**Table of volume per atom and Fermi velocity for crystals that contain iron**

The table holds 13 crystals that contain iron with their volume per atom and Fermi velocity, all calculated with LDA using CP2K.

| crystal | volume per atom (Å³) | mean Fermi velocity (×10⁵ m/s) |
|---|---|---|
| FeO (rock salt) | 9.2 | 3.38 |
| FeTe2 (P-3m1) | 22.4 | 2.25 |
| FeO (zinc blende) | 11.3 | 1.74 |
| Fe2SeS (P4mm) | 16.3 | 2.87 |
| FeSe (NiAs type) | 14.7 | 3.02 |
| VFe2Si (Heusler) | 10.5 | 1.70 |
| MnFe3 (C2/m) | 9.8 | 2.95 |
| MnFe (WC type) | 9.8 | 3.62 |
| AlFe2Si (Heusler) | 10.4 | 3.36 |
| Fe3Si (Fm-3m) | 10.3 | 2.66 |
| FeS (P4/nmm) | 15.2 | 3.27 |
| FeAs (NiAs type) | 13.2 | 3.22 |
| FeSe (zinc blende) | 17.2 | 4.14 |

The volume per atom of FeTe2, 22.4 Å³, is the largest volume per atom here, while that of FeO (rock salt), 9.2 Å³, is the smallest volume per atom. I checked whether the volume per atom tracks the Fermi velocity, and in this set it does not in any clear way. The 3 crystals that contain selenium have a mean volume per atom of 16.1 Å³, the others one of 12.2 Å³.